Films with (111) faces: calculated surface energy and mean nearest-neighbour distance

We report the surface energy and mean nearest-neighbour distance of 9 films with (111) faces, calculated at the EAM level with LAMMPS 22 Jul 2025.

```
crystal  crystal structure    film  surface energy (J/m²)  mean nearest-neighbour distance (Å)
Ru(111)                fcc   4.4 Å                    2.7                                2.679
Fe(111)                bcc   5.6 Å                    2.0                                2.441
Al(111)                fcc   9.3 Å                    0.9                                2.858
Pd(111)                fcc  11.2 Å                    1.2                                2.703
Nb(111)                bcc   6.6 Å                    2.5                                2.689
Ta(111)                bcc  10.5 Å                    2.5                                2.736
W(111)                 bcc  10.9 Å                    3.0                                2.670
Au(111)                fcc  11.7 Å                    1.2                                2.793
Pt(111)                fcc  13.6 Å                    1.4                                2.712
```

The surface energy is highest for W(111), at 3.0 J/m², and lowest for Al(111), at 0.9 J/m². On the whole, the data show an inverse tendency, with a lower surface energy mostly found alongside a larger mean nearest-neighbour distance.

One exception is Ru(111) relative to Fe(111). The mean nearest-neighbour distance is 2.679 Å for Ru(111) and 2.441 Å for Fe(111), but the surface energy of Ru(111), 2.7 J/m², is higher than the 2.0 J/m² of Fe(111). Comparing Pd(111) with Nb(111), the mean nearest-neighbour distance is almost unchanged (2.703 Å and 2.689 Å), yet the surface energy separates them clearly, with 1.2 J/m² and 2.5 J/m².